The table lists distance to the site's neighbours and change in volume per atom for 19 point defects in crystals that contain aluminium. All values were obtained from MACE-MPA-0 calculations in MACE.

```
crystal,crystal structure,defect,mean distance to neighbours (Å),change in volume (%)
Al2GaInN4,Pm,"Ge-doped, cell of 32 atoms",1.9168,0.4
AlN,wurtzite,5.56% O,1.9877,0.7
Li3AlH6,R-3,"Hg-doped, cell of 40 atoms",2.0155,5.0
Al2Ga3InN6,P3m1,5.56% C,2.0467,0.6
ScAlN2,R3m,"C-doped, cell of 28 atoms",2.0759,0.8
Al5InN6,P3m1,6.67% Mg,2.0789,0.3
Sc2Al3InN6,P31m,"O-doped, cell of 36 atoms",2.1214,0.6
Ti3AlC2,P6_3/mmc,"Hf-doped, cell of 48 atoms",2.1763,1.0
InAlN2,P3m1,"25% O, +1% biaxial strain in the (0001) plane",2.1806,2.4
Ta3Al2Mo3C4,P3m1,11.1% Nb,2.1838,0.7
AlIn3N4,R3m,"Pb-doped, cell of 32 atoms",2.2216,1.0
AlBAs2,Cm,"Ge-doped, cell of 32 atoms",2.4670,3.1
AlNiCu,P3m1,11.1% Ge,2.6186,0.4
AlAs,zinc blende,12.5% Bi,2.6821,3.7
InAlSb2,P3m1,"Ga-doped, −1% biaxial strain in the (0001) plane, cell of 36 atoms",2.6977,0.0
ScAlAs2,R-3m,12.5% S,2.7158,-0.7
Al5InSb6,Pm,8.33% Sn,2.7172,0.5
Al4GaSb3P2,R3m,"Te-doped, cell of 30 atoms",2.7686,2.7
TiTaAl4,Amm2,"Zn-doped, cell of 36 atoms",2.8310,-0.2
```

We find the smallest distance to the site's neighbours for Ge-doped Al2GaInN4, 1.9168 Å, and the largest for Zn-doped TiTaAl4, 2.8310 Å. No clear relation between change in volume per atom and distance to the site's neighbours is apparent in this table. Among the 3 crystals that contain antimony, the mean distance to the site's neighbours is 2.7278 Å. For all others it is 2.2700 Å.